**Results for films that contain indium: electron affinity, ionisation energy and band gap**

Listed below are 13 films that contain indium together with their electron affinity, ionisation energy and band gap. Each value is the result of a PBE+D3(BJ) calculation performed in CP2K 2026.2. Prior to these calculations, all structures were relaxed with PBEsol.

```
crystal             crystal structure    film  electron affinity (eV)  ionisation energy (eV)  band gap (eV)
In2Si2O7(110)                    C2/m  10.4 Å                    5.15                   7.398          2.246
Ga2InN3(100)                   Cmc2_1   9.9 Å                    4.78                   6.056          1.275
InN(110)                  zinc blende   8.8 Å                    4.71                   5.190          0.482
AlInTe3(0001)                     R-3   6.5 Å                    4.71                   5.106          0.398
InGaZnO4(11-20)                   R3m   8.3 Å                    4.69                   6.104          1.413
Al2GaInO6(10-10)                P-3m1   5.5 Å                    4.69                   6.416          1.729
In2AsN(11-20)                    P3m1   7.7 Å                    4.49                   4.885          0.394
AlGa3In2N6(10-10)                P31m   4.9 Å                    4.37                   5.129          0.755
AlInB2Sb4(010)                     Cm   8.1 Å                    4.27                   4.653          0.382
Al2GaInN4(010)                     Cm   6.4 Å                    3.97                   5.639          1.671
Ga2InAs2P(11-20)                 P3m1   8.1 Å                    3.91                   5.039          1.126
Al2Ga2InSb5(11-20)                R3m   4.4 Å                    3.74                   4.933          1.195
GaInP2(110)                    Pmn2_1   7.1 Å                    3.38                   4.383          1.006
```

Crystals with a higher ionisation energy tend to have a larger electron affinity as well, although the relation is not strict. The tendency does not hold for Al2GaInN4(010) and AlInTe3(0001): with 5.639 eV the ionisation energy of Al2GaInN4(010) is higher than the 5.106 eV of AlInTe3(0001), while the electron affinity of Al2GaInN4(010), 3.97 eV, is smaller than that of AlInTe3(0001), 4.71 eV. At the two ends of the range in electron affinity are GaInP2(110), with 3.38 eV, and In2Si2O7(110), with 5.15 eV. The 3 crystals that contain oxygen have a mean electron affinity of 4.84 eV, compared with 4.23 eV for the remaining ones.